Table of static permittivity and volume per atom for crystals of space group P-3m1 that contain chlorine

For 8 crystals of space group P-3m1 that contain chlorine, the static permittivity and volume per atom were calculated with PBE using VASP, and the results are collected below. PBE typically overestimates volumes by a small amount, so the densities are slightly underestimated.

| crystal | static relative permittivity | volume per atom (Å³) |
|---|---|---|
| Na3ICl2 | 7.45 | 26.7 |
| KNaCl2 | 6.28 | 27.5 |
| K2NaCl3 | 6.27 | 29.1 |
| K3BrCl2 | 10.14 | 29.9 |
| Na3I2Cl | 8.32 | 30.5 |
| Cs2GaAgCl6 | 7.69 | 32.0 |
| Rb3BrCl2 | 9.64 | 33.8 |
| Cs3BrCl2 | 10.38 | 39.0 |

K2NaCl3 sits at the bottom of the static permittivity range with 6.27, and Cs3BrCl2 at the top with 10.38. The static permittivity is usually higher where the volume per atom is larger. The trend does not hold for K2NaCl3 and Na3ICl2, among others: K2NaCl3 has the larger volume per atom of the two (29.1 Å³ against 26.7 Å³) but a lower static permittivity (6.27 against 7.45). The series K3BrCl2 10.14, Rb3BrCl2 9.64, Cs3BrCl2 10.38 shows no steady trend in static permittivity as the element moves down its group.